# Values of surface energy and density of states near the Fermi level in films that contain tungsten

Here we report calculated surface energy and density of states near the Fermi level for 12 films that contain tungsten. All values come from r2SCAN calculations run in GPAW.

```
crystal       crystal structure    film  surface energy (J/m²)  DOS within 0.2 eV of the Fermi level (states/eV per atom)
W3MoSi8(010)               Cmmm   7.8 Å                    2.5                                                      0.504
WSi2(110)                I4/mmm   9.1 Å                    2.4                                                      0.424
TiWO4(100)               Pmn2_1   8.5 Å                    1.3                                                      0.339
TaW(010)                   Cmme  11.5 Å                    3.0                                                      0.785
NiW(110)                 P4/mmm   9.3 Å                    3.0                                                      0.838
W2B(101)                 I4/mcm   3.6 Å                    3.4                                                      0.681
WMo(010)                   Cmme   8.9 Å                    3.2                                                      0.728
W3Mo2(001)                 C2/m  10.0 Å                    3.5                                                      0.626
WN(11-20)               WC type   5.7 Å                    1.8                                                      0.237
NbW(010)                   Cmmm   4.5 Å                    2.8                                                      1.155
TaWN2(100)                 Imm2   7.2 Å                    2.5                                                      0.455
WSiGe(100)                 I4mm   9.8 Å                    2.5                                                      0.546
```

On the whole, the surface energy rises with the density of states near the Fermi level. Compare NbW(010) and W3Mo2(001). NbW(010) has the higher density of states near the Fermi level, 1.155 states/eV per atom against 0.626 states/eV per atom, yet the surface energy of NbW(010), at 2.8 J/m², is lower than the 3.5 J/m² of W3Mo2(001). The density of states near the Fermi level is highest for NbW(010) (1.155 states/eV per atom) and lowest for WN(11-20) (0.237 states/eV per atom).